A table of maximum atomic spin moment and band gap for crystals of three elements

SIESTA 5.4.2 calculations at the LDA level supplied the maximum atomic spin moment and band gap of the 10 crystals of three elements collected here. The atomic positions and cell shapes were taken from r2SCAN+rVV10 relaxations done beforehand. Unlike the other columns, the mean atomic mass comes straight from the formula rather than from the calculations.

| crystal | structure | max. spin moment of an atom (μB) | band gap (eV) | mean atomic mass (u) |
|---|---|---|---|---|
| ReWTe4 | P-3m1 | 0.00 | 0.000 | 146.74 |
| ReWTe4 | P-6m2 | 0.12 | 0.000 | 146.74 |
| TiV2S6 | P-31m | 0.56 | 0.000 | 38.01 |
| NiPS3 | C2/m | 0.95 | 0.253 | 37.17 |
| CrSiS3 | R-3 | 2.87 | 0.458 | 35.25 |
| CrPS4 | C2/m | 2.93 | 0.492 | 35.20 |
| CrSiSe3 | R-3 | 3.01 | 0.575 | 63.40 |
| CrSiTe3 | R-3 | 3.12 | 0.441 | 92.58 |
| ScFeO3 | P4mm | 3.69 | 0.485 | 29.76 |
| BiFeO3 | P4mm | 3.69 | 0.313 | 62.56 |

No simple trend in band gap appears down the group: CrSiS3 0.458 eV, CrSiSe3 0.575 eV, CrSiTe3 0.441 eV. A larger band gap generally goes with a larger maximum atomic spin moment here, although individual crystals may not follow it. One pair that goes against it is CrPS4 and BiFeO3. Although CrPS4 has the larger band gap, 0.492 eV compared with 0.313 eV, its maximum atomic spin moment of 2.93 μB is smaller than the 3.69 μB of BiFeO3.

With LDA, calculated band gaps usually come out smaller than in measurements.